# Data set on crystals of three elements: maximum atomic spin moment, density and formation energy

The table below lists the maximum atomic spin moment, density and formation energy of 11 crystals of three elements, as calculated with PBE in Quantum ESPRESSO 7.5.

| crystal | max. spin moment of an atom (μB) | density (g/cm³) | formation energy (eV/atom) |
|---|---|---|---|
| Na2V3Cl8 (R-3m) | 2.5 | 2.587 | −1.3898 |
| KMnF3 (cubic perovskite) | 4.2 | 3.272 | −2.5776 |
| TiSiN (I4_1md) | 0.3 | 4.362 | −0.4882 |
| Ti4CrN5 (R-3m) | 2.0 | 5.529 | −1.4773 |
| YCrO3 (R-3c) | 2.3 | 5.662 | −2.7654 |
| FeNiO2 (C2/m) | 3.3 | 6.372 | −0.7191 |
| Fe3CoB4 (Imm2) | 1.6 | 7.012 | −0.3601 |
| CrMoN2 (R-3m) | 2.3 | 7.639 | −0.2816 |
| Fe6SiGe (P4/mmm) | 2.2 | 7.727 | −0.1671 |
| CrWN2 (Imm2) | 1.4 | 11.553 | −0.3692 |
| Ni2PdPt (P4mm) | 0.8 | 13.076 | −0.0203 |

When the crystals are compared in pairs, the one with the higher density usually also has the higher formation energy. This does not hold for YCrO3 compared with Na2V3Cl8. With a higher density, 5.662 g/cm³ versus 2.587 g/cm³, YCrO3 nonetheless has a lower formation energy, −2.7654 eV/atom versus −1.3898 eV/atom. Of the crystals listed, Ni2PdPt has the highest formation energy, −0.0203 eV/atom, and YCrO3 has the lowest formation energy, −2.7654 eV/atom.

Measured volumes are usually slightly smaller than those from PBE. The calculated densities are therefore slightly low.